Data: minimum optical phonon frequency and volume per atom of 8 crystals of three elements, each value calculated in the unnamed code with r2SCAN+rVV10.

```
crystal,structure,min. optical phonon at Γ (cm⁻¹),volume per atom (Å³)
GeBi2Te4,R3m,32.5,32.62
In2GeTe4,R3m,30.8,29.92
ZnIn2S4,P6_3mc,19.4,22.72
Ge2SeS,Pmn2_1,38.5,22.49
ZnCoSe2,P-4m2,75.2,21.86
CuSnO2,P4mm,160.2,15.87
GaInN2,P3m1,108.1,13.35
Be3CoO4,I-42m,258.1,7.90
```

Highest value of volume per atom: GeBi2Te4, 32.62 Å³. Lowest value: Be3CoO4, 7.90 Å³. In most cases, a crystal whose minimum optical phonon frequency is higher has a smaller volume per atom. An exception: GeBi2Te4, with a higher minimum optical phonon frequency than ZnIn2S4 (32.5 cm⁻¹ against 19.4 cm⁻¹), has a volume per atom of 32.62 Å³, which is larger than the 22.72 Å³ of ZnIn2S4. Of the crystals in the table, 3 contain germanium. Their mean volume per atom is 28.34 Å³, against 16.34 Å³ for the remaining ones.